# Minimum direct gap and mean nearest-neighbour distance of crystals of space group P-4m2

Table below has 12 crystals of space group P-4m2. Columns: minimum direct gap and mean nearest-neighbour distance. All values calculated with PBEsol in GPAW.

```json
[
  {"crystal": "GaInN2", "minimum direct gap (eV)": 0.28, "mean nearest-neighbour distance (Å)": 2.032},
  {"crystal": "Mg3HgS4", "minimum direct gap (eV)": 1.81, "mean nearest-neighbour distance (Å)": 2.459},
  {"crystal": "Ga2PN", "minimum direct gap (eV)": 0.45, "mean nearest-neighbour distance (Å)": 2.119},
  {"crystal": "Mg2TeS", "minimum direct gap (eV)": 1.68, "mean nearest-neighbour distance (Å)": 2.557},
  {"crystal": "MgHgSe2", "minimum direct gap (eV)": 0.62, "mean nearest-neighbour distance (Å)": 2.594},
  {"crystal": "ZnBeTe2", "minimum direct gap (eV)": 1.97, "mean nearest-neighbour distance (Å)": 2.494},
  {"crystal": "Al2PN", "minimum direct gap (eV)": 1.73, "mean nearest-neighbour distance (Å)": 2.061},
  {"crystal": "GaInP2", "minimum direct gap (eV)": 0.89, "mean nearest-neighbour distance (Å)": 2.429},
  {"crystal": "CdZnS2", "minimum direct gap (eV)": 1.37, "mean nearest-neighbour distance (Å)": 2.380},
  {"crystal": "KIn3P2Te2", "minimum direct gap (eV)": 0.39, "mean nearest-neighbour distance (Å)": 2.713},
  {"crystal": "RbSrInP2", "minimum direct gap (eV)": 0.62, "mean nearest-neighbour distance (Å)": 2.939},
  {"crystal": "ZrHf3O8", "minimum direct gap (eV)": 4.29, "mean nearest-neighbour distance (Å)": 2.074}
]
```

Minimum direct gap and mean nearest-neighbour distance do not follow each other here in any clear way. For mean nearest-neighbour distance, RbSrInP2 is at the top with 2.939 Å and GaInN2 at the bottom with 2.032 Å.